# Band gap and ionisation energy in a set of films that contain phosphorus

Here we have calculated the band gap and ionisation energy for 14 films that contain phosphorus, using SCAN as the method and GPAW as the program, and collected the results in a table. For these calculations we started from crystal structures that had been relaxed with PBEsol.

```
crystal           crystal structure                    film  band gap (eV)  ionisation energy (eV)
AlBPN(11-20)                    R3m                   9.5 Å            1.4                     5.2
GaTlAsP(11-20)                  R3m                   6.2 Å            0.5                     5.2
AlP(110)                zinc blende                   3.9 Å            2.6                     6.3
Al2GaAs2P(11-20)               P3m1                   4.0 Å            2.2                     5.9
Ga2AsP(11-20)                   R3m                   3.9 Å            1.9                     5.6
GaP(110)                zinc blende                   9.6 Å            1.2                     5.6
Al3As2P(010)                     Cc                  11.9 Å            1.3                     5.7
AlGa2P3(100)                   Imm2                   5.8 Å            0.7                     5.8
AlGaSbP(11-20)                 P3m1                  12.3 Å            0.9                     4.9
Al2GaAsP2(11-20)               P3m1                   3.9 Å            2.3                     6.0
Al3Ga2As3P2(010)                 Cm                   5.9 Å            0.5                     5.6
SrInP(001)                        –  9 Å, In at the surface            0.3                     4.9
GaBP2(11-20)                   P3m1                   5.2 Å            0.2                     5.6
Ga2SbP(110)                       –  8 Å, Sb at the surface            0.2                     4.1
```

There is a clear trend between the ionisation energy and the band gap. On the whole, the crystals with a higher ionisation energy also show a larger band gap. An exception can be found in GaBP2(11-20) and AlGaSbP(11-20). With 5.6 eV, GaBP2(11-20) has a higher ionisation energy than AlGaSbP(11-20) with 4.9 eV, yet its band gap (0.2 eV) is smaller than the band gap of AlGaSbP(11-20) (0.9 eV). If we sort the table by ionisation energy, AlP(110) comes out on top with 6.3 eV, and Ga2SbP(110) sits at the bottom with 4.1 eV. Averaged over the 8 crystals that contain aluminium, the ionisation energy is 5.7 eV. For all the other crystals, the average is 5.2 eV.